**Crystals of space group Pmmm and their calculated formation energy, density of states near the Fermi level and net spin moment per atom**

The table lists the formation energy, density of states near the Fermi level and net spin moment per atom of 17 crystals of space group Pmmm, as calculated with PBEsol in VASP 6.6.1.

```
crystal,formation energy (eV/atom),DOS within 0.2 eV of the Fermi level (states/eV per atom),net moment per atom (μB)
Co3Ag,0.279,1.120,1.24
FeCoPdPt,-0.089,0.766,1.37
FeCo3,0.032,1.002,1.80
Mn2Ni5Pt,-0.140,1.100,1.13
MnNi5PdPt,-0.039,1.499,0.83
Cr2NClF2,-1.397,0.410,0.72
Fe3NiO4,-0.810,0.753,1.75
SrCaCr2O5,-2.364,0.655,0.53
Fe7Ni,0.032,1.186,2.14
MnGaNiRh,-0.347,0.405,1.11
InNi3,-0.010,1.072,0.10
Ni2PdPt,-0.034,1.504,0.52
MnFeCoNi5,-0.065,0.808,1.27
CoAg3,0.314,1.019,0.41
Ni3Pd,0.040,1.657,0.56
TiAlCoIr,-0.724,0.542,0.21
MnAlNiIr,-0.432,0.441,1.09
```

Among the crystals listed, Fe7Ni has the largest net spin moment per atom, at 2.14 μB, and InNi3 the smallest, at 0.10 μB. The net spin moment per atom and the formation energy do not appear to be related in any clear way here. The formation energy is -2.364 eV/atom for SrCaCr2O5 and -0.034 eV/atom for Ni2PdPt, a clear difference, even though the net spin moment per atom is almost the same (0.53 μB and 0.52 μB). Averaged over the 5 crystals that contain iron, the net spin moment per atom is 1.67 μB. For the other crystals the average is 0.70 μB.